Each row is one of 10 films with (110) faces. The columns hold the electron affinity, surface energy, ionisation energy and minimum direct gap. We calculated them in Quantum ESPRESSO with LDA.

| crystal | crystal structure | film | electron affinity (eV) | surface energy (J/m²) | ionisation energy (eV) | minimum direct gap (eV) |
|---|---|---|---|---|---|---|
| GaN(110) | zinc blende | 11.0 Å | 4.38 | 2.16 | 6.0 | 1.7 |
| Mg3ZnS4(110) | P4/mmm | 12.7 Å | 4.24 | 0.53 | 5.4 | 1.5 |
| ZrSiO4(110) | I4_1/amd | 4.6 Å | 4.11 | 1.55 | 8.1 | 4.0 |
| HfSiO4(110) | I4_1/amd | 4.6 Å | 4.11 | 1.63 | 8.1 | 4.0 |
| InSb(110) | zinc blende | 4.6 Å | 3.97 | 0.45 | 5.0 | 1.3 |
| HfO2(110) | rutile | 6.8 Å | 3.86 | 1.12 | 7.8 | 4.0 |
| Pb2SeS(110) | P4/mmm | 6.0 Å | 3.22 | 0.26 | 4.5 | 1.3 |
| RbKCl2(110) | P4/mmm | 9.4 Å | 1.47 | 0.17 | 6.3 | 4.8 |
| CsKO(110) | half-Heusler | 11.7 Å | 1.38 | 0.25 | 2.5 | 1.1 |
| CaF2(110) | fluorite | 9.4 Å | 1.13 | 0.82 | 7.0 | 5.8 |

- GaN(110) has the largest electron affinity in the table, at 4.38 eV. CaF2(110) has the smallest electron affinity, at 1.13 eV.
- In most cases a larger electron affinity goes with a higher surface energy.
- The tendency does not always hold. For Pb2SeS(110) the electron affinity is 3.22 eV, for CaF2(110) it is 1.13 eV. The surface energy of Pb2SeS(110) is 0.26 J/m², which is lower than the 0.82 J/m² of CaF2(110).
- Mg3ZnS4(110) against HfO2(110) breaks the tendency too. The electron affinity is 4.24 eV for Mg3ZnS4(110) and 3.86 eV for HfO2(110), so Mg3ZnS4(110) has the larger electron affinity. Even so, Mg3ZnS4(110) has the lower surface energy, with 0.53 J/m² against 1.12 J/m².